## Results for crystals of space group P6_3/mmc: density, volume per atom and formation energy

For 13 crystals of space group P6_3/mmc, the density, volume per atom and formation energy were calculated with MACE-MPA-0 using MACE. The results are collected in the following table. The mean atomic mass listed in the table is not a result of the calculations but follows directly from the chemical formula.

```
crystal    density (g/cm³)  mean atomic mass (u)  volume per atom (Å³)  formation energy (eV/atom)
TlGeN2                7.43                  76.3                  17.0                      0.8706
Cr2AlC                5.36                  35.7                  11.1                     -0.2084
ScHfSi                7.51                  83.8                  18.5                     -0.4674
AlInCu2O5             5.54                  38.8                  11.6                     -1.5458
BaGeO3                5.90                  51.6                  14.5                     -2.3022
Ru2C3                 8.46                  47.6                   9.3                      0.6030
MnFeGe                8.14                  61.1                  12.5                     -0.1023
Ti4AlN3               4.78                  32.6                  11.3                     -1.5027
GaGeN2                5.70                  42.6                  12.4                      0.3098
Ir3W                 21.52                 190.1                  14.7                     -0.3468
Ti2GeC                5.60                  45.1                  13.4                     -0.8480
KMgBO3                2.98                  20.4                  11.4                     -2.4994
YTiO3                 4.76                  37.0                  12.9                     -3.3318
```

- The volume per atom ranges from 9.3 Å³ for Ru2C3 to 18.5 Å³ for ScHfSi.
- As a rule, the crystals whose mean atomic mass is higher are also those whose volume per atom is larger. The tendency is not without exceptions.
- Not every pair follows the trend, however. Ru2C3 has a higher mean atomic mass than YTiO3, with 47.6 u compared with 37.0 u, but its volume per atom of 9.3 Å³ is smaller than the 12.9 Å³ of YTiO3.
- The tendency likewise fails for Cr2AlC relative to KMgBO3. With values of 35.7 u and 20.4 u, the mean atomic mass of Cr2AlC is higher, whereas its volume per atom (11.1 Å³) is smaller than that of KMgBO3 (11.4 Å³).
- The mean volume per atom is 11.3 Å³ for the 3 crystals that contain carbon and 13.7 Å³ for all other crystals in the table.